Crystals of two elements: computed refractive index and band gap

We calculated the refractive index and band gap of 9 crystals of two elements. The method was PBEsol+D3(BJ), and the program was Quantum ESPRESSO. The results are in the table. We did not relax the structures here. That had been done earlier with PBEsol.

```
crystal    structure  long-wavelength refractive index  band gap (eV)
AlP      zinc blende                              2.89            1.5
ZnS      zinc blende                              2.47            2.1
GaN         wurtzite                              2.43            1.9
SiO2        fluorite                              2.09            1.9
Si3N4         P6_3/m                              2.08            4.2
SiO2          rutile                              1.87            5.4
SiO2        I4_1/amd                              1.81            6.1
SiO2          P3_121                              1.58            5.7
SiO2          P3_221                              1.58            5.7
```

- We saw a tendency in the table. Where the band gap was larger, the refractive index was mostly lower.
- An exception appeared with ZnS. Its band gap of 2.1 eV exceeded the 1.9 eV of SiO2 (fluorite). Its refractive index of 2.47 was nonetheless higher than that of SiO2 (fluorite), which was 2.09.
- The 6 crystals that contain silicon had a mean refractive index of 1.83. The others averaged 2.60.